Covered here: 17 point defects in crystals that contain lead, each with its maximum gap near the Fermi level and distance to the site's neighbours as calculated by r2SCAN in the unnamed plane-wave code.

```
crystal      crystal structure                      defect  max. gap near the Fermi level (eV)  mean distance to neighbours (Å)
Sn3Pb3SeS5                  Cm                    16.7% Li                               0.215                           2.8925
Sn2PbSe2S                 P3m1  Bi-doped, cell of 24 atoms                               0.269                           2.9490
CuPb2TeO6                 I4/m   P-doped, cell of 50 atoms                               0.372                           2.3168
Pb3TeSeS                  P3m1  Ga-doped, cell of 24 atoms                               0.402                           2.9059
Pb3TeS2                  P-3m1  As-doped, cell of 24 atoms                               0.497                           3.0294
Mg3Pb4Se4S3                R3m                    8.33% Sn                               0.546                           2.9983
MgPb5Se4S2                C2/m  In-doped, cell of 48 atoms                               0.618                           3.0175
PbS                  rock salt  Sb-doped, cell of 32 atoms                               0.688                           2.9195
SnPb5Te4S2                  Pm  Na-doped, cell of 24 atoms                               0.715                           3.1470
Pb4TeS3                   Amm2   I-doped, cell of 32 atoms                               0.790                           3.3221
Pb6Te2Se3S                P3m1  Li-doped, cell of 36 atoms                               0.912                           3.0088
PbTiO3                    P4mm                     8.33% V                               1.230                           1.9030
Si5PbN8                   R-3m   O-doped, cell of 28 atoms                               1.429                           2.1794
MgZr2PbS6                 Pmm2  Ta-doped, cell of 30 atoms                               1.627                           2.4189
Ti3Pb2O8                  C2/m  Sb-doped, cell of 26 atoms                               1.885                           1.9902
WPb2O5                    C2/m  Ta-doped, cell of 32 atoms                               3.268                           1.8555
K2Ge2Pb2O7                 P-3  Cs-doped, cell of 39 atoms                               3.567                           3.0815
```

Among all entries, I-doped Pb4TeS3 shows the largest distance to the site's neighbours (3.3221 Å) and Ta-doped WPb2O5 the smallest (1.8555 Å). No clear relation between maximum gap near the Fermi level and distance to the site's neighbours appears in this table. Mean distance to the site's neighbours: 2.9644 Å for the 11 crystals that contain sulfur, 2.2211 Å for the others.